## Crystals of space group P2 compared by mean nearest-neighbour distance, formation energy and minimum direct gap

For 10 crystals of space group P2, the mean nearest-neighbour distance, formation energy and minimum direct gap were calculated in Quantum ESPRESSO 7.5 at the PBEsol level and are listed below.

```
crystal    mean nearest-neighbour distance (Å)  formation energy (eV/atom)  minimum direct gap (eV)
Sc2TaNbO8                                1.947                      −3.229                     3.72
ZnCdW2O8                                 1.892                      −1.927                     2.95
AuW2SbO8                                 1.882                      −1.621                     1.49
HfSiGeO6                                 1.696                      −2.589                     4.60
ZrSiO4                                   1.714                      −3.044                     4.72
CdHgW2O8                                 1.911                      −1.732                     2.44
NbVIn2O8                                 1.893                      −2.198                     2.21
SiGeSnO6                                 1.693                      −1.912                     2.93
ZrSiGeO6                                 1.699                      −2.566                     4.70
ScCuW2O8                                 1.896                      −2.269                     1.01
```

At the top of the formation energy range sits AuW2SbO8 with −1.621 eV/atom. At the bottom is Sc2TaNbO8 with −3.229 eV/atom. Where minimum direct gap is larger, formation energy is usually lower. Against the tendency, CdHgW2O8 shows a larger minimum direct gap than ScCuW2O8 (2.44 eV vs. 1.01 eV), while its formation energy is higher (−1.732 eV/atom vs. −2.269 eV/atom). Mean formation energy: −1.887 eV/atom for the 4 crystals that contain tungsten, −2.590 eV/atom for all others.